## Calculated surface energy and density of states near the Fermi level of films that contain titanium

Listed here are 15 films that contain titanium with their surface energy and density of states near the Fermi level. The values come from calculations with PBE, run in GPAW.

\begin{tabular}{lrrrr}
\hline
crystal & crystal structure & film & surface energy (J/m²) & DOS within 0.2 eV of the Fermi level (states/eV per atom) \\
\hline
Hf2TiCN2(001) & I4/mmm & 6.9 Å & 1.044 & 0.313 \\
TiWO4(001) & P2/c & 7.3 Å & 1.046 & 0.403 \\
TiSi(010) & Cmmm & 16.7 Å & 1.145 & 0.669 \\
TiPdSi2(010) & Pmc2\_1 & 9.6 Å & 1.265 & 0.556 \\
TiH2(101) & I4/mmm & 7.6 Å & 1.275 & 0.571 \\
ZrTiNbN3(010) & Imm2 & 6.6 Å & 1.291 & 0.397 \\
TiAlAs(010) & Fdd2 & 4.4 Å & 1.335 & 0.759 \\
TiPtSiGe(100) & Pmn2\_1 & 7.3 Å & 1.484 & 0.742 \\
TiTaC2(110) & P4/mmm & 8.8 Å & 1.506 & 0.251 \\
TiCuGe(100) & Cmcm & 7.5 Å & 1.612 & 0.832 \\
TiAl2CoNi2(11-20) & P3m1 & 4.1 Å & 1.784 & 0.889 \\
Ti2GaSi(010) & Pmc2\_1 & 10.2 Å & 2.094 & 1.088 \\
TiRuSi(001) & Pnma & 3.6 Å & 2.254 & 1.037 \\
Ti2CN(10-10) & P-3m1 & 5.2 Å & 2.286 & 0.773 \\
TiNiSi(001) & Pnma & 10.5 Å & 2.606 & 0.829 \\
\hline
\end{tabular}

Between TiTaC2(110), at 0.251 states/eV per atom, and Ti2GaSi(010), at 1.088 states/eV per atom, lie all other densities of states near the Fermi level of the table. Crystals with a higher surface energy tend to have a higher density of states near the Fermi level as well. TiTaC2(110) runs against this tendency: its surface energy of 1.506 J/m² is higher than that of TiSi(010) (1.145 J/m²), yet its density of states near the Fermi level, 0.251 states/eV per atom, is lower than the 0.669 states/eV per atom of TiSi(010).